## Calculated mean nearest-neighbour distance and band gap of crystals of space group R3m that contain chlorine

The table below lists the mean nearest-neighbour distance and band gap of 12 crystals of space group R3m that contain chlorine, all calculated with PBE in VASP.

| crystal | mean nearest-neighbour distance (Å) | band gap (eV) |
|---|---|---|
| Cs2MoBr3Cl3 | 2.7722 | 0.00 |
| Cd2BiCl | 2.8586 | 0.00 |
| Y2Ni3AsCl | 2.4689 | 0.00 |
| BaHfGeCl | 2.8782 | 0.00 |
| Mg2AsCl | 2.5496 | 0.00 |
| Cu3Ag2BrCl4 | 2.4154 | 0.15 |
| BaHfNCl | 2.5311 | 0.17 |
| InTlGeI3Cl3 | 2.7000 | 0.21 |
| LaCuSbCl | 2.4786 | 1.45 |
| LaCuAsCl | 2.3789 | 1.83 |
| LaCuPCl | 2.3206 | 1.90 |
| LaCuNCl | 2.0530 | 2.05 |

The mean nearest-neighbour distance ranges from 2.0530 Å for LaCuNCl up to 2.8782 Å for BaHfGeCl. As a rule, though not without exceptions, the crystals whose mean nearest-neighbour distance is larger have a smaller band gap. Not every pair follows this pattern. Compare InTlGeI3Cl3 and Y2Ni3AsCl: InTlGeI3Cl3 has the larger mean nearest-neighbour distance, 2.7000 Å to 2.4689 Å, and still its band gap, 0.21 eV, is larger than the 0.00 eV of Y2Ni3AsCl. In mean nearest-neighbour distance, Y2Ni3AsCl and LaCuSbCl hardly differ (2.4689 Å and 2.4786 Å). In band gap, on the other hand, they are clearly different (0.00 eV and 1.45 eV).